The table lists 10 point defects in crystals that contain aluminium. For each crystal it gives the defect formation energy, outward shift of the neighbours and maximum shift of a host atom. All values were calculated with PBEsol in the unnamed plane-wave code.

| crystal | crystal structure | defect | defect formation energy (eV) | mean outward shift of neighbours (Å) | max. shift of a host atom (Å) |
|---|---|---|---|---|---|
| Al2SbAs | P3m1 | As-on-Sb antisite (site 3 of 3), cell of 48 atoms | −0.7 | −0.132 | 0.2 |
| AlP | zinc blende | P-on-Al antisite, cell of 54 atoms | 1.7 | 0.012 | 0.0 |
| LiAlCo4Se8 | F-43m | Li-on-Co antisite, cell of 28 atoms | −0.1 | 0.174 | 0.3 |
| Sc3AlCu2 | P4/mmm | Al-on-Sc antisite (8-fold site), cell of 24 atoms | 0.1 | −0.081 | 0.1 |
| Al6Cu5Ir | Pmmm | Cu vacancy (next to 8 Al and 6 Cu), cell of 23 atoms | 0.4 | −0.036 | 0.1 |
| AlGa | Pm | Ga vacancy (next to 5 Al and 7 Ga), cell of 31 atoms | 0.3 | −0.078 | 0.2 |
| GaAlP2 | R3m | Al vacancy, cell of 27 atoms | 3.0 | −0.022 | 0.6 |
| Th3Al2 | P4/mbm | Th vacancy (6-fold site), cell of 29 atoms | 2.6 | −0.357 | 0.4 |
| Ti5Al2C3 | R-3m | C vacancy (site 1 of 2), cell of 39 atoms | 2.4 | 0.062 | 0.1 |
| TiNbAl2Ru4 | R-3m | Ru-on-Ti antisite, cell of 32 atoms | 2.6 | −0.017 | 0.0 |

The highest defect formation energy belongs to the Al vacancy in GaAlP2, with 3.0 eV. The lowest belongs to the As-on-Sb antisite in Al2SbAs, with −0.7 eV. The outward shift of the neighbours and the defect formation energy seem unrelated in this set.

Defects are taken as neutral. The reference for exchanged atoms is the pure elements.